For 11 crystals that contain gallium, the mean nearest-neighbour distance, effective electron mass and formation energy were calculated with LDA, using CP2K, and are collected in the table that follows.

| crystal | mean nearest-neighbour distance (Å) | electron mass (mₑ) | formation energy (eV/atom) |
|---|---|---|---|
| Al3Ga4N7 (R3m) | 1.898 | 0.239 | -1.210 |
| Al2Ga3N5 (R3m) | 1.902 | 0.236 | -1.182 |
| AlGa2In3P6 (Cm) | 2.402 | 0.105 | -0.329 |
| Ga4As3P (Pc) | 2.385 | 0.045 | -0.350 |
| ScAl3Ga2N6 (Cm) | 1.900 | 0.438 | -1.429 |
| Ga4GeO8 (C2/m) | 1.845 | 0.265 | -2.086 |
| Al4Ga2As4PN (C222) | 2.220 | 0.089 | -0.535 |
| Ga3InS4 (P3m1) | 2.365 | 0.165 | -0.716 |
| AlGa3SbP3 (Pmm2) | 2.390 | 0.169 | -0.336 |
| GaNO4 (I-4) | 1.449 | 0.562 | -0.929 |
| Al3Ga5As5P3 (P3m1) | 2.388 | 0.102 | -0.418 |

The mean nearest-neighbour distance is largest for AlGa2In3P6, which reaches 2.402 Å, and smallest for GaNO4, which has 1.449 Å. A general tendency may be observed here: the larger the mean nearest-neighbour distance, the higher, as a rule, the formation energy. One exception is ScAl3Ga2N6. Its mean nearest-neighbour distance of 1.900 Å exceeds the 1.449 Å of GaNO4, while its formation energy, at -1.429 eV/atom, is lower than that of GaNO4, at -0.929 eV/atom.